A table of distance to the site's neighbours and density of states near the Fermi level for point defects in crystals that contain tin

For 11 point defects in crystals that contain tin I computed the distance to the site's neighbours and density of states near the Fermi level with PBE in GPAW. The table gives the results.

| crystal | crystal structure | defect | mean distance to neighbours (Å) | DOS within 0.4 eV of the Fermi level (states/eV per atom) |
|---|---|---|---|---|
| Si5Ge2SnC4 | P3m1 | 20% Ga | 2.0968 | 0.11 |
| GeSn | zinc blende | Bi-doped, cell of 32 atoms | 2.8099 | 0.13 |
| AuSn4 | Ccce | 16.7% Ag | 2.9327 | 0.44 |
| SnO | – | 25% F, sheet | 2.3997 | 0.40 |
| Si2Ge5Sn | P3m1 | Ga-doped, cell of 32 atoms | 2.4505 | 0.09 |
| Ge5Sn | I-4m2 | In-doped, cell of 30 atoms | 2.6213 | 0.14 |
| Si5Ge3SnC3 | P3m1 | P-doped, cell of 36 atoms | 2.2797 | 0.16 |
| Ge3Sn | P3m1 | 11.1% Ga | 2.4890 | 0.12 |
| SiSn | R-3m | 12.5% Al | 2.5822 | 0.22 |
| Si3Ge4Sn | R3m | Ga-doped, cell of 32 atoms | 2.4635 | 0.09 |
| SiSn2C | P3m1 | 25% N | 2.3355 | 0.24 |

In this table I see no clear relation between the density of states near the Fermi level and the distance to the site's neighbours. The 3 crystals that contain carbon have a mean distance to the site's neighbours of 2.2373 Å, the others one of 2.5936 Å. AuSn4 with 16.7% Ag has the largest distance to the site's neighbours in the table (2.9327 Å), and Si5Ge2SnC4 with 20% Ga has the smallest distance to the site's neighbours (2.0968 Å).